We calculate the distance to the site's neighbours and change in volume per atom of 13 point defects in crystals that contain zirconium with r2SCAN+D3(BJ), using VASP 6.6.1, and collect the results below.

```
crystal      crystal structure                      defect  mean distance to neighbours (Å)  change in volume (%)
ZrSe2                CdI2 type   V-doped, cell of 27 atoms                            2.575                −2.681
ZrHf2Se2S4                C2/m                    16.7% As                            2.661                −1.453
ZrHfTi2Se8                P3m1                     4.17% P                            2.431                −1.326
ZrCl3                 P6_3/mcm                      25% Hf                            2.500                −0.570
Zr3Se4S2                 P-3m1  As-doped, cell of 36 atoms                            2.659                −0.499
Zr2Hf3Te5S5               P3m1                    16.7% Sc                            2.552                −0.124
Zr2TiVS8                 P-3m1  Se-doped, cell of 36 atoms                            2.574                 0.558
ZrTiPt2Te8                P2/m                    12.5% Bi                            2.771                 0.842
ZrHf4Se10                P-3m1                      10% Sb                            3.014                 0.988
Zr2TiSe6                  C2/m  La-doped, cell of 27 atoms                            2.910                 2.514
ZrS2                 CdI2 type  Te-doped, cell of 27 atoms                            2.886                 2.992
ZrHfSeS3                  P3m1  Bi-doped, cell of 24 atoms                            3.011                 3.103
ZrSn3Se8                 P-3m1                     6.25% I                            3.048                 3.530
```

At 3.048 Å, the distance to the site's neighbours of ZrSn3Se8 with 6.25% I is the largest in the set. ZrHfTi2Se8 with 4.17% P has the smallest, 2.431 Å. In general, where the change in volume per atom is larger, the distance to the site's neighbours is larger too. Compare Zr2Hf3Te5S5 with 16.7% Sc and ZrHf2Se2S4 with 16.7% As. The change in volume per atom of Zr2Hf3Te5S5 with 16.7% Sc is larger, −0.124 % against −1.453 %, yet its distance to the site's neighbours of 2.552 Å is smaller than the 2.661 Å of ZrHf2Se2S4 with 16.7% As.